### Results for point defects in crystals that contain titanium: density of states near the Fermi level and substitution energy

Calculations with PBE in SIESTA gave the density of states near the Fermi level and substitution energy of 10 point defects in crystals that contain titanium, which are listed in the table.

```
crystal	crystal structure	defect	DOS within 0.4 eV of the Fermi level (states/eV per atom)	substitution energy (eV)
TiO	Pm-3m	F-doped, cell of 24 atoms	0.59	0.0
Ti3NbSi2Ge2	Pm	Ga-doped, cell of 32 atoms	0.61	0.3
Ti6Al16Ir7	Fm-3m	Ge-doped, cell of 29 atoms	0.41	0.3
Ti2AlGa	Pmmm	Hg-doped, cell of 32 atoms	0.82	-0.2
ZrTi2H3	Ama2	V-doped, cell of 24 atoms	0.68	0.6
TiIrO4	Pmmm	N-doped, cell of 24 atoms	0.34	3.4
Ba3Ti2TaO9	P-3m1	As-doped, cell of 30 atoms	0.16	7.1
Ti5CN4	I4/m	Mo-doped, cell of 30 atoms	0.39	2.6
TiNbSiGe	Cm	Ta-doped, cell of 32 atoms	0.53	0.7
HfTi3	P4/mmm	V-doped, cell of 32 atoms	1.63	0.3
```

Crystals with a higher substitution energy mostly had a lower density of states near the Fermi level. Against this, V-doped ZrTi2H3 had a higher substitution energy than F-doped TiO (0.6 eV and 0.0 eV), while its density of states near the Fermi level was higher (0.68 states/eV per atom and 0.59 states/eV per atom). Of all entries, As-doped Ba3Ti2TaO9 gave the highest substitution energy (7.1 eV) and Hg-doped Ti2AlGa the lowest (-0.2 eV). For the 3 entries that contain oxygen, the mean substitution energy came to 3.5 eV. For the others it came to 0.7 eV. Only neutral defects were considered, and the pure elements served as the reservoirs for exchanged atoms.